### Table of energy above the bulk, work function and layer spacing for sheets that contain niobium

Below are 10 sheets that contain niobium with their energy above the bulk, work function and layer spacing. Every value comes from an r2SCAN+D3(BJ) calculation in the unnamed plane-wave code.

| crystal | form | energy above the bulk (J/m²) | work function (eV) | layer spacing (Å) |
|---|---|---|---|---|
| TiNbSe | 2 layers | 0.7 | 4.4 | 9.7695 |
| NbS2 | 4 layers | 0.5 | 6.3 | 6.1142 |
| NbW2S6 | 2 layers | 0.5 | 6.0 | 6.0640 |
| NbMoS4 | 2 layers | 0.5 | 6.2 | 6.0261 |
| Nb2PdSe2S4 | 2 layers | 0.5 | 5.4 | 5.9693 |
| Ta3NbS8 | 2 layers | 0.5 | 5.3 | 5.9415 |
| NbSnSeS3 | 2 layers | 0.3 | 5.6 | 5.9084 |
| HfTaNb2S8 | 2 layers | 0.5 | 5.6 | 5.8944 |
| ZrHf2Nb2S10 | 2 layers | 0.4 | 5.8 | 5.8761 |
| NbSnS4 | 4 layers | 0.4 | 5.8 | 5.7695 |

The layer spacing and the energy above the bulk tend to rise together: a larger layer spacing usually comes with a higher energy above the bulk. Compare NbSnSeS3 with ZrHf2Nb2S10: a larger layer spacing for NbSnSeS3 (5.9084 Å against 5.8761 Å) comes with a lower energy above the bulk (0.3 J/m² against 0.4 J/m²). The 3 crystals that contain selenium have a mean layer spacing of 7.2157 Å, the others one of 5.9551 Å. TiNbSe has the largest layer spacing in the table, 9.7695 Å, and NbSnS4 has the smallest, at 5.7695 Å.